Table of minimum direct gaps for crystals that contain silicon

For 14 crystals that contain silicon, the minimum direct gaps listed here were obtained from calculations with HSE03, carried out in VASP. Before these calculations, the structures were relaxed with a different method, PBE. The values of mean atomic mass are taken from the formula of each crystal and were not calculated.

| crystal | minimum direct gap (eV) | mean atomic mass (u) |
|---|---|---|
| SiO2 (Pna2_1) | 7.1 | 20.0 |
| HfSi2O6 (C2) | 6.7 | 36.7 |
| Na2SiO3 (Cmc2_1) | 5.5 | 20.3 |
| Si3N4 (Fd-3m) | 4.4 | 20.0 |
| Si3Ge3N8 (P-6) | 4.3 | 29.6 |
| Si2GeN4 (R3m) | 3.6 | 26.4 |
| Hf3Si3N8 (P-6) | 3.2 | 52.3 |
| MgSiP2 (Pna2_1) | 2.5 | 28.6 |
| ZrPtSi (half-Heusler) | 2.3 | 104.8 |
| Si3Ge (R3m) | 1.6 | 39.2 |
| SiGe (P-3m1) | 1.1 | 50.4 |
| Si2Ge (P3m1) | 0.9 | 42.9 |
| Sr6SiGeO2 (Pmma) | 0.5 | 65.8 |
| Si7Sn (Pm) | 0.5 | 39.4 |

Crystals with a larger minimum direct gap tend, on the whole, to have a lower mean atomic mass. Compare ZrPtSi and Si7Sn: the minimum direct gap is larger for ZrPtSi (2.3 eV against 0.5 eV), whereas the mean atomic mass of ZrPtSi is higher (104.8 u against 39.4 u). This does not follow the tendency. Of the crystals listed, 4 contain oxygen. Their mean minimum direct gap is 5.0 eV, compared with 2.4 eV for the others.